The table below lists the mean nearest-neighbour distance, maximum zone-centre phonon frequency without LO shift, density and minimum optical phonon frequency of 12 crystals of space group P-6m2, all calculated with PET-OMat-S in UPET.

```
crystal      mean nearest-neighbour distance (Å)  max. phonon at Γ, no LO shift (cm⁻¹)  density (g/cm³)  min. optical phonon at Γ (cm⁻¹)
Co4WMo                                     2.450                                 392.2           11.877                           -36.39
TiTaN2                                     2.166                                 682.8           10.478                           175.34
Al6CuRu                                    2.513                                 371.2            4.366                            81.56
ScMn6Si3Sn3                                2.587                                 336.7            6.829                            94.33
Nb4Se3S                                    2.576                                 326.5            7.559                            92.58
AlGaIn2O6                                  1.985                                 699.1            6.029                            86.21
Ni2Cu3Ag3                                  2.469                                 266.2            8.914                           -54.32
Ti4AlInC2                                  2.330                                 639.0            5.075                            75.32
Co5Ru3                                     2.523                                 264.5           10.146                            56.72
TiIr6SiGe5                                 2.511                                 420.6           12.791                          -119.41
CoCu2Ag                                    2.558                                 250.7            9.205                            54.16
Co2SbP                                     2.390                                 309.8            7.740                           128.42
```

There is a general tendency for a higher maximum zone-centre phonon frequency without LO shift to come with a smaller mean nearest-neighbour distance, with some exceptions. Compare Al6CuRu with Co2SbP: the maximum zone-centre phonon frequency without LO shift is higher for Al6CuRu (371.2 cm⁻¹ against 309.8 cm⁻¹), while the mean nearest-neighbour distance is larger (2.513 Å against 2.390 Å). The same happens with ScMn6Si3Sn3 and Ni2Cu3Ag3. Although ScMn6Si3Sn3 has the higher maximum zone-centre phonon frequency without LO shift of the two (336.7 cm⁻¹ versus 266.2 cm⁻¹), its mean nearest-neighbour distance is larger, with 2.587 Å for ScMn6Si3Sn3 against 2.469 Å for Ni2Cu3Ag3. The mean nearest-neighbour distance spans from 1.985 Å for AlGaIn2O6 up to 2.587 Å for ScMn6Si3Sn3. Some phonon frequencies in the table are negative. These are imaginary frequencies, and they tell us the structure is unstable in the form we computed.